# Crystals of space group P4/mmm: maximum zone-centre phonon frequency without LO shift and elastic constant C44

The following table gives the maximum zone-centre phonon frequency without LO shift and elastic constant C44 for 12 crystals of space group P4/mmm. Every entry is the result of a MACE-MPA-0 calculation performed with MACE.

| crystal | max. phonon at Γ, no LO shift (cm⁻¹) | C44 (GPa) |
|---|---|---|
| Sr2TiBiO6 | 701.61 | 53.0 |
| SrFe2SnO6 | 521.81 | 73.1 |
| NbCrN2 | 444.85 | 22.8 |
| Ba3ZnP2Te | 406.90 | 10.8 |
| CaTiSO2 | 405.91 | 44.4 |
| Ti5Cu3 | 277.66 | 79.5 |
| Fe4Co3Ni | 262.77 | 139.8 |
| Mn2Ni9Pt | 253.86 | 123.1 |
| Mn3Zn4Re | 246.04 | 97.4 |
| Fe9Pd2Pt | 199.78 | 82.8 |
| Ba2ZrSnSe6 | 183.30 | 4.6 |
| CdSnS2 | 181.26 | 17.1 |

The highest elastic constant C44 in the table belongs to Fe4Co3Ni and the lowest to Ba2ZrSnSe6. Between maximum zone-centre phonon frequency without LO shift and elastic constant C44 the table shows no evident connection. I have separated the 3 crystals that contain iron from the rest. Their mean elastic constant C44 is 98.6 GPa, against 50.3 GPa for the others.